We calculated the effective electron mass, effective hole mass and density of 15 crystals that contain tellurium with PBEsol, using Quantum ESPRESSO 7.5, and list them in the table.

```json
[
  {"crystal": "Cu3TeS3Cl", "structure": "R3m", "electron mass (mₑ)": 0.564, "hole mass (mₑ)": 0.792, "density (g/cm³)": 4.8},
  {"crystal": "Mg5TeSe4", "structure": "I-4m2", "electron mass (mₑ)": 0.188, "hole mass (mₑ)": 0.701, "density (g/cm³)": 3.4},
  {"crystal": "Li8TeS3", "structure": "Pm-3m", "electron mass (mₑ)": 0.388, "hole mass (mₑ)": 0.602, "density (g/cm³)": 2.3},
  {"crystal": "Mg5TeS4", "structure": "R3m", "electron mass (mₑ)": 0.237, "hole mass (mₑ)": 0.434, "density (g/cm³)": 2.6},
  {"crystal": "Ca3Te2Se", "structure": "P-6m2", "electron mass (mₑ)": 0.459, "hole mass (mₑ)": 0.426, "density (g/cm³)": 4.3},
  {"crystal": "Ba3PbTe4", "structure": "Pm-3m", "electron mass (mₑ)": 0.160, "hole mass (mₑ)": 0.396, "density (g/cm³)": 5.9},
  {"crystal": "La2TeS2", "structure": "I4/mmm", "electron mass (mₑ)": 0.363, "hole mass (mₑ)": 0.338, "density (g/cm³)": 5.4},
  {"crystal": "Zn5TeSe3S", "structure": "Imm2", "electron mass (mₑ)": 0.100, "hole mass (mₑ)": 0.243, "density (g/cm³)": 5.3},
  {"crystal": "Zn4TeSe3", "structure": "P3m1", "electron mass (mₑ)": 0.087, "hole mass (mₑ)": 0.241, "density (g/cm³)": 5.5},
  {"crystal": "Mg2Cd4Te3Se3", "structure": "P3m1", "electron mass (mₑ)": 0.085, "hole mass (mₑ)": 0.224, "density (g/cm³)": 5.0},
  {"crystal": "Zn4CdTe5", "structure": "R3m", "electron mass (mₑ)": 0.077, "hole mass (mₑ)": 0.221, "density (g/cm³)": 5.8},
  {"crystal": "Zn3CdTe2S2", "structure": "Cmm2", "electron mass (mₑ)": 0.103, "hole mass (mₑ)": 0.217, "density (g/cm³)": 5.3},
  {"crystal": "Zn2TeSe", "structure": "P3m1", "electron mass (mₑ)": 0.087, "hole mass (mₑ)": 0.203, "density (g/cm³)": 5.6},
  {"crystal": "CdPb4Te4S", "structure": "R3m", "electron mass (mₑ)": 0.161, "hole mass (mₑ)": 0.203, "density (g/cm³)": 8.1},
  {"crystal": "ZnTe", "structure": "R3m", "electron mass (mₑ)": 0.085, "hole mass (mₑ)": 0.198, "density (g/cm³)": 5.7}
]
```

The effective hole mass and the density largely run against each other: a larger effective hole mass usually comes with a lower density. One exception is Ba3PbTe4, which has a larger effective hole mass than Zn3CdTe2S2 (0.396 mₑ against 0.217 mₑ) but a higher density (5.9 g/cm³ against 5.3 g/cm³).

At 8.1 g/cm³, the density of CdPb4Te4S is the highest in the table. At the other end stands Li8TeS3, whose density of 2.3 g/cm³ is the lowest. The mean density is 3.7 g/cm³ for the 3 crystals that contain magnesium and 5.3 g/cm³ for those that do not.